The distance to the site's neighbours, density of states near the Fermi level and substitution energy given here for 9 point defects in crystals that contain silicon came from r2SCAN calculations run in VASP.

```
crystal	crystal structure	defect	mean distance to neighbours (Å)	DOS within 0.4 eV of the Fermi level (states/eV per atom)	substitution energy (eV)
TaNb2SiC4	P3m1	N-doped, cell of 32 atoms	2.0195	0.402	-1.830
Si3C	P-4m2	P-doped, cell of 32 atoms	2.3425	0.087	-1.032
SiGe3Sn2	P3m1	Ga-doped, cell of 24 atoms	2.4409	0.136	-0.191
Ta2Si	I4/mcm	Nb-doped, cell of 24 atoms	3.0202	0.548	-0.065
Ta6SiGe	Pm-3	As-doped, cell of 32 atoms	2.8909	0.846	0.262
NbSiAs	P4/nmm	Ta-doped, cell of 24 atoms	2.6936	0.223	0.312
FeSi	CsCl type	Ga-doped, cell of 32 atoms	2.4102	0.164	0.451
Ti3WSi4	Pmm2	Sc-doped, cell of 32 atoms	2.8384	0.520	0.507
NiSi2	fluorite	Zn-doped, cell of 24 atoms	2.4463	0.298	3.229
```

Where the distance to the site's neighbours was larger, the density of states near the Fermi level was mostly higher too. An example that did not follow was Ga-doped SiGe3Sn2 against N-doped TaNb2SiC4. The distance to the site's neighbours was 2.4409 Å for Ga-doped SiGe3Sn2 and 2.0195 Å for N-doped TaNb2SiC4, yet the density of states near the Fermi level of Ga-doped SiGe3Sn2 (0.136 states/eV per atom) was lower than that of N-doped TaNb2SiC4 (0.402 states/eV per atom). The distance to the site's neighbours ranged from 2.0195 Å for N-doped TaNb2SiC4 to 3.0202 Å for Nb-doped Ta2Si.

Each defect was neutral, and its energy was referenced to the pure elements with which atoms were exchanged.